# Calculated mean nearest-neighbour distance and lattice parameter b of crystals of space group P2/m that contain chlorine

The table collects calculated mean nearest-neighbour distance and lattice parameter b for 6 crystals of space group P2/m that contain chlorine. The method was SevenNet-0+D3(BJ), and the program SevenNet. The column for mean atomic mass is included for comparison. It is fixed by the formula rather than obtained from the calculations.

| crystal | mean nearest-neighbour distance (Å) | mean atomic mass (u) | b (Å) |
|---|---|---|---|
| CaMgCd2Cl8 | 2.6095 | 47.73 | 3.84 |
| Mg2Br3Cl | 2.6032 | 53.96 | 3.78 |
| CaZnCl4 | 2.5104 | 41.21 | 3.79 |
| ZnCdCl4 | 2.5045 | 53.27 | 3.70 |
| MgZnCl4 | 2.4660 | 38.58 | 3.59 |
| NaMgHCl2 | 2.3179 | 23.84 | 3.48 |

Crystals with a larger lattice parameter b mostly have a larger mean nearest-neighbour distance as well. Not every pair fits, however. For CaZnCl4 and Mg2Br3Cl the lattice parameter b is 3.79 Å and 3.78 Å, and the mean nearest-neighbour distance is 2.5104 Å and 2.6032 Å, so the larger lattice parameter b here goes with the smaller mean nearest-neighbour distance. The mean nearest-neighbour distance ranges from 2.3179 Å for NaMgHCl2 to 2.6095 Å for CaMgCd2Cl8.